# Calculated mean nearest-neighbour distance and density of crystals that contain oxygen

The table lists the mean nearest-neighbour distance and density of 15 crystals that contain oxygen, as calculated with CHGNet 0.3.0 in the chgnet package. The column of mean atomic masses is taken from the formulas and does not stem from the calculations.

```
crystal             mean nearest-neighbour distance (Å)  density (g/cm³)  mean atomic mass (u)
VPbNO2 (P4/mmm)                                  2.1011            8.441                  60.8
SiO2 (fluorite)                                  2.0167            3.950                  20.0
TaNbV2O8 (P-1)                                   1.9975            6.025                  42.0
Ba2TaFeO6 (P4/mmm)                               2.1690            7.254                  60.7
La2MnFeO6 (P4/mmm)                               2.1295            6.553                  48.5
Si3GeO8 (P2/m)                                   1.8054            4.661                  23.7
ZrHfSi2O8 (C222)                                 1.8495            5.413                  37.8
Sr2TiSnO6 (I4/m)                                 2.1173            5.606                  43.8
NbAlO4 (P-42_1m)                                 1.8991            4.583                  30.6
GaFeO3 (R32)                                     1.9698            5.580                  34.7
HfPbO3 (Pbam)                                    2.1673           10.062                  86.7
MgSn5O6 (Cm)                                     2.1705            4.994                  59.5
ZrWO5 (Pm)                                       1.9377            5.893                  50.7
ZnWO4 (P2/c)                                     1.9183            7.496                  52.2
In6WO12 (R-3)                                    2.0543            7.258                  56.0
```

Where the mean atomic mass is higher, the mean nearest-neighbour distance is, as a rule, larger too. An exception is formed by ZrHfSi2O8 and SiO2: the mean atomic mass of ZrHfSi2O8 (37.8 u) is higher than that of SiO2 (20.0 u), yet its mean nearest-neighbour distance (1.8495 Å) is smaller than that of SiO2 (2.0167 Å).

A further exception is given by ZnWO4 and TaNbV2O8. The mean atomic mass of ZnWO4 (52.2 u) is higher than that of TaNbV2O8 (42.0 u), yet the mean nearest-neighbour distance of ZnWO4 (1.9183 Å) is smaller than that of TaNbV2O8 (1.9975 Å). Of all entries, the mean nearest-neighbour distance is largest for MgSn5O6 (2.1705 Å) and smallest for Si3GeO8 (1.8054 Å).